Calculations with HSE06 in PySCF 2.15.1 provide the band gaps of the 6 crystals with the cubic perovskite structure compiled below. Before these calculations, all structures were relaxed with LDA. The mean atomic mass is not a result of the calculations but follows directly from the chemical formula.

```
crystal  mean atomic mass (u)  band gap (eV)
RbCaCl3                    46            6.6
BaTiO3                     47            3.1
BaZrO3                     55            4.6
CsCaCl3                    56            7.1
BaSnO3                     61            2.4
CaTlCl3                    70            5.0
```

In this set, mean atomic mass and band gap do not appear to be related in any clear way. Separating the 3 crystals that contain calcium from the others gives mean band gap values of 6.2 eV and 3.4 eV, respectively.